This table covers 12 magnesium-doped crystals. It shows the distance to the site's neighbours, substitution energy and density of states near the Fermi level of each. The values were computed with PBEsol, using the unnamed code.

| crystal | crystal structure | defect | mean distance to neighbours (Å) | substitution energy (eV) | DOS within 0.4 eV of the Fermi level (states/eV per atom) |
|---|---|---|---|---|---|
| Zn3Pt3Ge2 | Pm | Mg-doped, cell of 32 atoms | 2.693 | -0.5 | 0.32 |
| In2Pt | antifluorite | Mg-doped, cell of 24 atoms | 2.764 | -0.3 | 0.40 |
| MnCrAs | P4/nmm | Mg-doped, cell of 24 atoms | 2.686 | 0.1 | 0.83 |
| LiHg3 | P6_3/mmc | Mg-doped, +1.2% biaxial strain in the (0001) plane, cell of 24 atoms | 3.089 | 0.3 | 0.28 |
| MnB2 | P6/mmm | Mg-doped, cell of 24 atoms | 2.289 | 1.3 | 0.30 |
| TiAl | C2/m | Mg-doped, cell of 36 atoms | 2.869 | 1.0 | 0.66 |
| CoAg | R-3m | Mg-doped, cell of 32 atoms | 2.678 | -0.9 | 1.11 |
| Hf2Mn | Fd-3m | Mg-doped, cell of 24 atoms | 2.922 | 1.7 | 0.98 |
| Pd5GeSn | P4/mmm | Mg-doped, cell of 28 atoms | 2.807 | 0.1 | 0.26 |
| KNi2Se2 | I4/mmm | Mg-doped, cell of 25 atoms | 2.532 | -1.2 | 0.95 |
| Sc4Ir7Si6 | Im-3m | Mg-doped, cell of 34 atoms | 2.833 | 1.8 | 0.43 |
| InNi3Sn2 | P6/mmm | Mg-doped, cell of 36 atoms | 2.636 | 0.0 | 0.43 |

There is no clear trend of the substitution energy with the density of states near the Fermi level in this table. Of all crystals here, Mg-doped CoAg has the highest density of states near the Fermi level. Its value is 1.11 states/eV per atom. The lowest density of states near the Fermi level is that of Mg-doped Pd5GeSn, at 0.26 states/eV per atom. The defect energies use the pure elements as the source and sink of atoms. The defects are neutral.